Calculated lattice parameter c and minimum direct gap of crystals of space group R-3m that contain selenium

Using GPAW with PBEsol, the lattice parameter c and minimum direct gap were calculated for 8 crystals of space group R-3m that contain selenium, and the table below gives the values.

```json
[
  {"crystal": "LiInSe2", "c (Å)": 19.2745, "minimum direct gap (eV)": 1.041},
  {"crystal": "NaScSe2", "c (Å)": 20.6130, "minimum direct gap (eV)": 1.890},
  {"crystal": "YTlSe2", "c (Å)": 22.8031, "minimum direct gap (eV)": 1.719},
  {"crystal": "MgPbSe2", "c (Å)": 20.2988, "minimum direct gap (eV)": 0.795},
  {"crystal": "MgCdSe2", "c (Å)": 19.1693, "minimum direct gap (eV)": 0.766},
  {"crystal": "Mn2SeS", "c (Å)": 17.7145, "minimum direct gap (eV)": 0.549},
  {"crystal": "LuTlSe2", "c (Å)": 22.8775, "minimum direct gap (eV)": 1.586},
  {"crystal": "Sn2SeS3", "c (Å)": 17.8361, "minimum direct gap (eV)": 0.629}
]
```

The minimum direct gap spans from 0.549 eV for Mn2SeS up to 1.890 eV for NaScSe2. Where the lattice parameter c is larger, the minimum direct gap is mostly larger too. Against this trend, LuTlSe2 has a larger lattice parameter c than NaScSe2 (22.8775 Å and 20.6130 Å), but a minimum direct gap that is smaller, 1.586 eV as opposed to 1.890 eV.